### A look at the density of states near the Fermi level and Fermi velocity of crystals of two elements

I ran LDA (VWN) calculations in FLEUR for 12 crystals of two elements, and the table collects the resulting density of states near the Fermi level and Fermi velocity. The geometries were relaxed beforehand, using PBEsol. No calculation lies behind the mean atomic mass. The formula fixes it.

| crystal | structure | DOS within 0.2 eV of the Fermi level (states/eV per atom) | mean atomic mass (u) | mean Fermi velocity (×10⁵ m/s) |
|---|---|---|---|---|
| CrC | WC type | 0.31 | 32.0 | 3.826 |
| SiGe | NiAs type | 0.35 | 50.4 | 11.691 |
| MnFe3 | P4/mmm | 1.12 | 55.6 | 2.379 |
| CoNi2 | CdI2 type | 1.20 | 58.8 | 3.051 |
| NiGe | CsCl type | 0.49 | 65.7 | 6.591 |
| NbAg | Cmmm | 0.77 | 100.4 | 5.286 |
| WSe3 | ReO3 type | 0.69 | 105.2 | 5.976 |
| InAg | WC type | 0.29 | 111.3 | 11.173 |
| ReMo2 | Fmmm | 0.89 | 126.0 | 6.562 |
| ZnPt | P4/mmm | 0.22 | 130.2 | 11.413 |
| Cd2Pt | antifluorite | 0.31 | 140.0 | 10.565 |
| IrRu | P-3m1 | 0.85 | 146.6 | 5.416 |

If I sort the table by density of states near the Fermi level, CoNi2 comes out on top at 1.20 states/eV per atom and ZnPt at the bottom at 0.22 states/eV per atom. As a rule of thumb, the Fermi velocity and the density of states near the Fermi level pull in opposite directions here: where the Fermi velocity is higher, the density of states near the Fermi level tends to be lower.

The tendency does not hold for ReMo2 compared with CrC. Although the Fermi velocity of ReMo2 is higher (6.562 ×10⁵ m/s against 3.826 ×10⁵ m/s), its density of states near the Fermi level, 0.89 states/eV per atom, is higher than the 0.31 states/eV per atom of CrC. A second exception involves SiGe and InAg: SiGe has the higher Fermi velocity (11.691 ×10⁵ m/s against 11.173 ×10⁵ m/s), yet its density of states near the Fermi level of 0.35 states/eV per atom is higher than the 0.29 states/eV per atom of InAg.